Computed maximum atomic spin moment, density of states near the Fermi level and Fermi velocity for crystals with the Heusler structure

The table below lists the maximum atomic spin moment, density of states near the Fermi level and Fermi velocity of 11 crystals with the Heusler structure, all calculated with LDA (VWN) in FLEUR. The geometries entering these calculations come from an earlier relaxation with PBEsol.

\begin{tabular}{lrrr}
\hline
crystal & max. spin moment of an atom (μB) & DOS within 0.2 eV of the Fermi level (states/eV per atom) & mean Fermi velocity (×10⁵ m/s) \\
\hline
FeIr2Sn & 2.917 & 1.52 & 1.71 \\
V2MnSi & 0.543 & 1.38 & 2.31 \\
Ti2VPt & 0.001 & 1.11 & 2.31 \\
FeNi2Sb & 2.643 & 1.26 & 2.36 \\
V2FeSi & 1.803 & 1.28 & 2.43 \\
NiAg2Ru & 1.375 & 0.75 & 2.60 \\
FeOs2Sn & 2.787 & 1.12 & 2.71 \\
FeRu2Sn & 3.003 & 0.78 & 3.10 \\
MnNi2Sb & 3.404 & 0.56 & 4.52 \\
MnPd2Sb & 3.887 & 0.46 & 5.19 \\
MnInPd2 & 3.833 & 0.49 & 6.75 \\
\hline
\end{tabular}

The maximum atomic spin moment ranges from 0.001 μB for Ti2VPt to 3.887 μB for MnPd2Sb. There is a general tendency in the table for the maximum atomic spin moment to be larger when the Fermi velocity is higher. NiAg2Ru and FeIr2Sn go against this trend. NiAg2Ru has the higher Fermi velocity of the two (2.60 ×10⁵ m/s against 1.71 ×10⁵ m/s), yet its maximum atomic spin moment, 1.375 μB, is smaller than that of FeIr2Sn, 2.917 μB.